Table: density of states near the Fermi level, longitudinal speed of sound and lattice parameter a of crystals of space group Fm-3m that contain niobium

We look at 6 crystals of space group Fm-3m that contain niobium. Their density of states near the Fermi level, longitudinal speed of sound and lattice parameter a were calculated with PBE. The code was VASP.

```
crystal    DOS within 0.2 eV of the Fermi level (states/eV per atom)  longitudinal speed of sound (km/s)  a (Å)
TaNb3                                                           1.51                                 4.7   6.62
NbW3                                                            0.42                                 5.2   6.42
BaNb2PbO6                                                       0.33                                 5.8   8.20
Ba2NbRuO6                                                       0.34                                 6.3   8.14
Ba2ZrNbO6                                                       0.22                                 6.6   8.35
BaSrNb2O6                                                       0.25                                 6.8   8.19
```

Crystals with a higher longitudinal speed of sound mostly have a lower density of states near the Fermi level. Compare Ba2NbRuO6 with BaNb2PbO6. Ba2NbRuO6 has the higher longitudinal speed of sound: 6.3 km/s against 5.8 km/s. Its density of states near the Fermi level is higher, though: 0.34 states/eV per atom against 0.33 states/eV per atom.